Calculated electron affinity and band gap for films that contain niobium

The table lists electron affinity and band gap for 15 films that contain niobium, calculated with PBE in CP2K 2026.2. The crystal structures had been relaxed with PBEsol before these calculations.

| crystal | crystal structure | film | electron affinity (eV) | band gap (eV) |
|---|---|---|---|---|
| Sc2TaNbO8(001) | Immm | 3.4 Å | 4.2 | 2.164 |
| Nb2O5(010) | Pmmn | 6.4 Å | 4.1 | 1.766 |
| NbCuO3(11-20) | R-3c | 7.7 Å | 4.7 | 0.944 |
| NbNO(001) | P2_1/c | 7.6 Å | 5.1 | 1.671 |
| Li2TaNbO6(010) | Amm2 | 9.8 Å | 4.6 | 3.092 |
| NbAlO4(001) | C2/m | 6.2 Å | 3.2 | 3.731 |
| NbBO4(110) | I4_1/amd | 4.4 Å | 5.4 | 2.447 |
| ScNbO4(100) | Pmn2_1 | 10.2 Å | 4.3 | 2.552 |
| YNbO4(001) | P2/c | 10.5 Å | 3.8 | 3.463 |
| NaNbO3(11-20) | R3c | 5.5 Å | 2.4 | 3.353 |
| Li2NbBiO6(11-20) | R-3 | 7.8 Å | 6.1 | 1.047 |
| LiNbO3(0001) | R-3 | 9.4 Å | 2.9 | 4.048 |
| Na2TaNbO6(11-20) | R-3 | 8.2 Å | 4.0 | 2.555 |
| NbGaO4(010) | Cmmm | 10.0 Å | 5.7 | 1.657 |
| YNbSN2(11-20) | P-6m2 | 3.6 Å | 4.8 | 1.389 |

Of all entries, Li2NbBiO6(11-20) has the largest electron affinity and NaNbO3(11-20) the smallest electron affinity, at 6.1 eV and 2.4 eV. Where the band gap is larger, the electron affinity is mostly smaller. Compared with Nb2O5(010), Li2TaNbO6(010) has the larger band gap (3.092 eV against 1.766 eV), yet its electron affinity of 4.6 eV is larger than the 4.1 eV of Nb2O5(010).